# Volume per atom and minimum direct gap across crystals of space group P-4m2

The volume per atom and minimum direct gap of 10 crystals of space group P-4m2 were calculated with PBEsol in Quantum ESPRESSO 7.5 and are gathered in the table that follows. Mean atomic masses are listed for reference. They follow from the formulas rather than from the calculations.

| crystal | volume per atom (Å³) | mean atomic mass (u) | minimum direct gap (eV) |
|---|---|---|---|
| Li4Hf2SiGeO10 | 11.0 | 36 | 4.8 |
| ZrHfGe2O8 | 12.3 | 45 | 3.3 |
| Hf3TiO8 | 10.6 | 59 | 2.3 |
| Y3GaN4 | 16.0 | 49 | 1.6 |
| HfSn3O8 | 11.3 | 55 | 1.4 |
| Al5GaAs6 | 22.9 | 55 | 1.3 |
| Al5GaSb6 | 29.0 | 78 | 0.9 |
| AlGaIn2N4 | 13.0 | 48 | 0.7 |
| Al3GaAs2N2 | 16.0 | 41 | 0.6 |
| Al3BSb4 | 26.1 | 72 | 0.2 |

The minimum direct gap and the volume per atom largely move against each other, and a smaller volume per atom is found mostly among the crystals whose minimum direct gap is larger. Compare Al5GaAs6 with AlGaIn2N4. The former has the larger minimum direct gap, 1.3 eV against 0.7 eV, but its volume per atom is larger, 22.9 Å³ against 13.0 Å³.

The same pattern is broken again by Al5GaSb6 and Al3GaAs2N2. Here Al5GaSb6 shows the larger minimum direct gap (0.9 eV, while Al3GaAs2N2 has 0.6 eV), and still the volume per atom of Al5GaSb6, 29.0 Å³, is larger than the 16.0 Å³ of Al3GaAs2N2. The 4 crystals that contain oxygen have a mean minimum direct gap of 2.9 eV, while the remaining ones average 0.9 eV. The largest minimum direct gap in the set belongs to Li4Hf2SiGeO10 (4.8 eV), and the smallest belongs to Al3BSb4 (0.2 eV).

Calculations of this kind do not show whether all of these crystals can actually be made, and some of them exist only on paper.